# Crystals that contain zinc compared by band gaps

Below are 10 crystals that contain zinc with their band gaps. The values come from HSEsol calculations in the unnamed code. The crystal structures had previously been relaxed with r2SCAN. The mean atomic mass is not a calculated result. It follows from the formula.

\begin{tabular}{lrrr}
\hline
crystal & structure & mean atomic mass (u) & band gap (eV) \\
\hline
TiZnO3 & R-3 & 32.25 & 4.74 \\
Mg2Zn2CdO5 & Imm2 & 37.18 & 2.36 \\
MgZnIn4O8 & F-43m & 48.35 & 3.12 \\
ZnS & P6\_3mc & 48.72 & 3.26 \\
ZnIn2O4 & spinel & 51.29 & 2.84 \\
Ba3Nb2ZnO9 & P-3m1 & 53.81 & 4.30 \\
ZnSnP2 & P-4m2 & 61.51 & 1.23 \\
Zn3TeS2 & P3m1 & 64.64 & 1.14 \\
ZnSnAs2 & P-4m2 & 83.48 & 0.41 \\
HgZnTe2 & R3m & 130.29 & 0.70 \\
\hline
\end{tabular}

- The band gap tends to fall as the mean atomic mass rises.
- Ba3Nb2ZnO9 and Mg2Zn2CdO5 go against this: Ba3Nb2ZnO9 has the higher mean atomic mass (53.81 u against 37.18 u), yet its band gap is larger (4.30 eV against 2.36 eV).
- For the 5 crystals that contain oxygen, the mean band gap is 3.47 eV. The remaining crystals give 1.35 eV.